**Films that contain tellurium: calculated ionisation energy, electron affinity and band gap**

The ionisation energy, electron affinity and band gap given below for 8 films that contain tellurium come from calculations with PBEsol+D3 in GPAW 26.7.0. The geometries used here come from earlier relaxations with r2SCAN.

```
crystal            crystal structure    film  ionisation energy (eV)  electron affinity (eV)  band gap (eV)
HgZnTe2(11-20)                   R3m  11.1 Å                   5.074                    4.18           0.89
ZnHgTeSe(11-20)                  R3m   8.6 Å                   5.270                    4.14           1.13
ZnHgTeS(11-20)                  P3m1   8.6 Å                   5.578                    4.37           1.21
Mg5Te3Se2(100)                  C2/m   4.6 Å                   5.380                    3.95           1.43
BeCd4Te3Se2(010)                  Cm   6.5 Å                   5.521                    3.83           1.69
MgCd2Te2Se(11-20)               P3m1   6.7 Å                   5.515                    3.69           1.82
MgTe(10-10)                 wurtzite  11.9 Å                   5.825                    3.40           2.42
Cs2TeCl6(111)                  Fm-3m  18.1 Å                   6.090                    3.42           2.67
```

The band gap is largest for Cs2TeCl6(111) (2.67 eV) and smallest for HgZnTe2(11-20) (0.89 eV). As a rule, though not in every case, the crystals with a larger band gap are those with a smaller electron affinity. A counterexample is ZnHgTeS(11-20), whose band gap (1.21 eV) is larger than that of HgZnTe2(11-20) (0.89 eV) but whose electron affinity (4.37 eV) is larger than the value for HgZnTe2(11-20) (4.18 eV).